Crystals of four elements: computed density, mean nearest-neighbour distance and Young's modulus

The density, mean nearest-neighbour distance and Young's modulus given below were computed for 14 crystals of four elements at the r2SCAN+rVV10 level, with VASP used for all runs.

| crystal | structure | density (g/cm³) | mean nearest-neighbour distance (Å) | Young's modulus (GPa) |
|---|---|---|---|---|
| Ba2ZrPbO6 | I4/m | 7.348 | 2.240 | 183.6 |
| Hf4TeSe6S | P3m1 | 7.216 | 2.634 | 55.8 |
| BaGaO2F | P4/mmm | 6.705 | 2.147 | 222.8 |
| AlGaTl2Se4 | I-42m | 6.574 | 2.613 | 44.5 |
| Sc2GaInN4 | Cmmm | 6.091 | 2.198 | 332.3 |
| In4AsPN2 | P-42m | 5.975 | 2.312 | 92.5 |
| HfSnSe2S2 | P2/m | 5.890 | 2.604 | 50.0 |
| AlGaBiP | Pmm2 | 5.511 | 2.488 | 89.4 |
| BaScO2F | P4/mmm | 5.394 | 2.250 | 204.7 |
| InBSbP | R3m | 5.319 | 2.194 | 121.7 |
| AlGa2SbAs2 | P3m1 | 4.937 | 2.481 | 98.4 |
| YSc2AlN4 | P2/m | 4.704 | 2.221 | 342.2 |
| AlGaSbP | Pmm2 | 4.262 | 2.461 | 103.0 |
| AlGa2SbP2 | P3m1 | 4.250 | 2.401 | 113.3 |

Mean nearest-neighbour distance and Young's modulus run roughly against each other: the crystals with a larger mean nearest-neighbour distance mostly have a lower Young's modulus. A counterexample is given by BaScO2F and InBSbP. Although BaScO2F has the larger mean nearest-neighbour distance (2.250 Å against 2.194 Å), a higher Young's modulus is obtained for it (204.7 GPa against 121.7 GPa). The same is seen when YSc2AlN4 is compared with BaGaO2F. Although the mean nearest-neighbour distance of YSc2AlN4 is larger (2.221 Å vs. 2.147 Å), the Young's modulus of YSc2AlN4 is higher, at 342.2 GPa compared with 222.8 GPa for BaGaO2F. The Young's modulus of Ba2ZrPbO6 (183.6 GPa) and that of YSc2AlN4 (342.2 GPa) differ clearly, even though their mean nearest-neighbour distance is almost the same (2.240 Å and 2.221 Å). The lowest Young's modulus is obtained for AlGaTl2Se4 (44.5 GPa) and the highest Young's modulus for YSc2AlN4 (342.2 GPa). The 3 crystals that contain scandium have a mean Young's modulus of 293.1 GPa. For the remaining crystals it is 106.8 GPa.